### Crystals of space group Cm that contain carbon and their volume per atom and density

Here we collect the volume per atom and density of 10 crystals of space group Cm that contain carbon. The values come from calculations with PBE, run in the unnamed plane-wave code. The mean atomic mass comes from the chemical formula, not from the calculations.

<table>
<tr><th>crystal</th><th>mean atomic mass (u)</th><th>volume per atom (Å³)</th><th>density (g/cm³)</th></tr>
<tr><td>Ge2Pb2C</td><td>114.3</td><td>24.011</td><td>7.9</td></tr>
<tr><td>Ge2Sn2C</td><td>78.9</td><td>22.606</td><td>5.8</td></tr>
<tr><td>Si3Ge4Pb2C</td><td>80.1</td><td>21.822</td><td>6.1</td></tr>
<tr><td>Li4GeCS6</td><td>25.4</td><td>20.383</td><td>2.1</td></tr>
<tr><td>Si4Ge2SnC</td><td>48.5</td><td>19.956</td><td>4.0</td></tr>
<tr><td>Si10GeC</td><td>30.5</td><td>18.706</td><td>2.7</td></tr>
<tr><td>Si7GeC2</td><td>29.3</td><td>16.128</td><td>3.0</td></tr>
<tr><td>Si2GeSn3C6</td><td>46.4</td><td>13.678</td><td>5.6</td></tr>
<tr><td>Zr2Hf4C3N3</td><td>81.2</td><td>12.349</td><td>10.9</td></tr>
<tr><td>Hf2CN</td><td>95.7</td><td>12.201</td><td>13.0</td></tr>
</table>

Of all crystals here, Hf2CN has the highest density, with 13.0 g/cm³. At the other end is Li4GeCS6, with 2.1 g/cm³. The mean atomic mass and the density tend to rise together. A higher mean atomic mass usually goes with a higher density.

Ge2Pb2C and Zr2Hf4C3N3 break the pattern. The mean atomic mass is 114.3 u for Ge2Pb2C and 81.2 u for Zr2Hf4C3N3. The density is 7.9 g/cm³ for Ge2Pb2C and 10.9 g/cm³ for Zr2Hf4C3N3, so that of Ge2Pb2C is lower. Ge2Pb2C has heavier atoms, yet it is less dense than Zr2Hf4C3N3. Its atoms take up more room, at 24.011 Å³ against 12.349 Å³. That accounts for the difference.

The volumes given by PBE are usually a little too large, and the densities a little too low.